**Computed gap between filled and empty levels and defect formation energy of selenium vacancies in crystals that contain selenium**

We report the gap between filled and empty levels and defect formation energy of 14 selenium vacancies in crystals that contain selenium. All values were obtained from PBE+D3(BJ) calculations performed with VASP.

```
crystal,crystal structure,defect,gap between filled and empty levels (eV),defect formation energy (eV)
Ga8TeSe7,P3m1,"Se vacancy (site 5 of 7), cell of 47 atoms",0.13,2.95
Mo4SeS7,P3m1,"Se vacancy, cell of 47 atoms",0.23,2.66
Al6Se5S,Cm,"Se vacancy (site 1 of 5), cell of 35 atoms",0.88,3.12
Ga2SeS,P3m1,"Se vacancy (site 1 of 2), cell of 31 atoms",0.37,2.68
As2Se3,C2/m,"Se vacancy (site 3 of 3), cell of 29 atoms",0.46,1.33
WMoTeSe3,P3m1,"Se vacancy (site 2 of 6), cell of 35 atoms",0.00,3.17
Mo2TeSe2S,P3m1,"Se vacancy (site 1 of 2), cell of 23 atoms",0.00,3.23
In2SeS,Cm,"Se vacancy (site 2 of 4), cell of 31 atoms",0.50,2.15
W3MoSe5S3,P3m1,"Se vacancy (site 5 of 5), cell of 35 atoms",0.11,2.98
SnSeS,P6_3mc,"Se vacancy, +1.6% biaxial strain in the (0001) plane, cell of 23 atoms",0.19,1.38
Ga8Se5S3,Cm,"Se vacancy (site 2 of 5), cell of 31 atoms",0.33,2.75
Ga4SeS3,Imm2,"Se vacancy, cell of 31 atoms",0.56,2.71
WMoSe4,P-6m2,"Se vacancy (next to 3 W), +0.75% biaxial strain in the (0001) plane, cell of 23 atoms",0.50,3.30
MoSeS,P-6m2,"Se vacancy, cell of 23 atoms",0.34,2.84
```

The present results reveal no clear association between defect formation energy and gap between filled and empty levels. For the 3 entries that contain tellurium, the mean gap between filled and empty levels amounts to 0.04 eV, as against 0.41 eV for the rest. The defect formation energy of the Se vacancy in Al6Se5S (3.12 eV) is close to that of the Se vacancy in WMoTeSe3 (3.17 eV), whereas their gap between filled and empty levels values, 0.88 eV and 0.00 eV, are distinctly different. All defects are neutral, and their energies refer to the exchange of atoms with the pure elements.